Computed change in volume per atom and distance to the site's neighbours for cadmium-doped crystals

The change in volume per atom and distance to the site's neighbours reported here for 10 cadmium-doped crystals are calculated values. They were obtained with UPET, using PET-OMat-S.

```json
[
  {"crystal": "TlPF6", "crystal structure": "R-3m", "defect": "Cd-doped, −1% biaxial strain in the (0001) plane, cell of 32 atoms", "change in volume (%)": -1.9, "mean distance to neighbours (Å)": 3.07},
  {"crystal": "NaTiCu3Se4", "crystal structure": "P-43m", "defect": "Cd-doped, cell of 36 atoms", "change in volume (%)": -0.6, "mean distance to neighbours (Å)": 2.65},
  {"crystal": "Ga5InBAs7", "crystal structure": "R3m", "defect": "Cd-doped, cell of 56 atoms", "change in volume (%)": -0.4, "mean distance to neighbours (Å)": 2.60},
  {"crystal": "GaIn2Sb3", "crystal structure": "I-4m2", "defect": "Cd-doped, cell of 30 atoms", "change in volume (%)": 0.8, "mean distance to neighbours (Å)": 2.86},
  {"crystal": "LaScAl4", "crystal structure": "Pmma", "defect": "Cd-doped, cell of 24 atoms", "change in volume (%)": 1.0, "mean distance to neighbours (Å)": 2.79},
  {"crystal": "Li2GaAu", "crystal structure": "F-43m", "defect": "Cd-doped, cell of 32 atoms", "change in volume (%)": 1.7, "mean distance to neighbours (Å)": 2.82},
  {"crystal": "Al2CoCu", "crystal structure": "P4/mmm", "defect": "Cd-doped, cell of 32 atoms", "change in volume (%)": 1.8, "mean distance to neighbours (Å)": 2.77},
  {"crystal": "Ga2CS", "crystal structure": "R3m", "defect": "Cd-doped, cell of 28 atoms", "change in volume (%)": 2.4, "mean distance to neighbours (Å)": 2.29},
  {"crystal": "Cu2O", "crystal structure": "Pn-3m", "defect": "Cd-doped, cell of 24 atoms", "change in volume (%)": 3.5, "mean distance to neighbours (Å)": 2.22},
  {"crystal": "CaTaAlO5", "crystal structure": "C2/c", "defect": "Cd-doped, cell of 32 atoms", "change in volume (%)": 4.9, "mean distance to neighbours (Å)": 2.12}
]
```

The change in volume per atom is largest for Cd-doped CaTaAlO5 (4.9 %) and smallest for Cd-doped TlPF6 (-1.9 %). The changes in volume per atom and distances to the site's neighbours in the table are broadly anticorrelated: crystals with a larger change in volume per atom mostly show a smaller distance to the site's neighbours. This trend is not followed by Cd-doped Li2GaAu and Cd-doped NaTiCu3Se4. For Cd-doped Li2GaAu, the change in volume per atom is 1.7 % and the distance to the site's neighbours is 2.82 Å, while for Cd-doped NaTiCu3Se4 they are -0.6 % and 2.65 Å. Thus the change in volume per atom of Cd-doped Li2GaAu is larger, but its distance to the site's neighbours is larger.